# Crystals with the Heusler structure: mean nearest-neighbour distance, entropy at 298 K and shear modulus

For 17 crystals with the Heusler structure, mean nearest-neighbour distance, entropy at 298 K and shear modulus were calculated with PBEsol, using Quantum ESPRESSO 7.5. The table gives the results.

```
crystal,mean nearest-neighbour distance (Å),entropy at 298 K (J/(K·mol of atoms)),shear modulus (GPa)
BeAlNi2,2.3760,23.0,55.99
NbAlRu2,2.6511,25.8,126.09
Al2CuRh,2.5701,30.0,54.65
ScAlCu2,2.6494,31.6,55.07
LiCu2Ge,2.5093,31.8,46.62
Li2MgTl,2.8840,33.1,19.91
LiAlAg2,2.7008,33.1,37.73
TaGaNi2,2.5555,37.0,45.57
TaGaCu2,2.6046,39.1,28.53
LiAg2Ge,2.7284,39.2,27.22
Y2ZnCu,3.0041,43.1,34.55
MgInAg2,2.8733,43.6,25.28
ScInAu2,2.8913,46.6,29.23
HfAlAu2,2.8286,46.9,25.41
TiInAu2,2.8381,47.1,24.72
HfInAu2,2.8944,49.0,30.45
YInAu2,2.9780,49.2,26.53
```

Y2ZnCu has the largest mean nearest-neighbour distance in the table, 3.0041 Å. BeAlNi2 has the smallest, 2.3760 Å. Sorting by mean nearest-neighbour distance brings out a trend. A larger mean nearest-neighbour distance generally means a higher entropy at 298 K. Against the trend, NbAlRu2 has a larger mean nearest-neighbour distance than TaGaNi2, 2.6511 Å against 2.5555 Å, and an entropy at 298 K that is lower, 25.8 J/(K·mol of atoms) against 37.0 J/(K·mol of atoms). Li2MgTl and MgInAg2 have nearly the same mean nearest-neighbour distance, 2.8840 Å and 2.8733 Å. Their entropy at 298 K differs clearly: 33.1 J/(K·mol of atoms) against 43.6 J/(K·mol of atoms).